## Results: band gap, basal-plane lattice thermal conductivity at 300 K and maximum zone-centre phonon frequency without LO shift for crystals of space group P3m1

Below are the band gap, basal-plane lattice thermal conductivity at 300 K and maximum zone-centre phonon frequency without LO shift for 6 crystals of space group P3m1. All values are my own calculations, done with PBEsol in the unnamed code.

<table>
<tr><th>crystal</th><th>band gap (eV)</th><th>basal-plane lattice thermal conductivity at 300 K (W/(m K))</th><th>max. phonon at Γ, no LO shift (cm⁻¹)</th></tr>
<tr><td>Al5GaAs6</td><td>1.3</td><td>46</td><td>382.8</td></tr>
<tr><td>Al5InAs6</td><td>1.0</td><td>28</td><td>377.1</td></tr>
<tr><td>Cd3HgTe4</td><td>0.2</td><td>2</td><td>154.7</td></tr>
<tr><td>Hg3Se2S</td><td>0.0</td><td>1</td><td>264.7</td></tr>
<tr><td>Al2GaInSb4</td><td>0.0</td><td>13</td><td>316.0</td></tr>
<tr><td>Zn3CdTe2Se2</td><td>0.0</td><td>5</td><td>221.5</td></tr>
</table>

I split the table: the 3 crystals that contain aluminium average 0.8 eV in band gap, the remaining ones 0.1 eV. As a rule in this table, a higher basal-plane lattice thermal conductivity at 300 K goes together with a larger band gap. An exception is Al2GaInSb4: its basal-plane lattice thermal conductivity at 300 K is higher than that of Cd3HgTe4 (13 W/(m K) against 2 W/(m K)), yet its band gap is smaller (0.0 eV against 0.2 eV).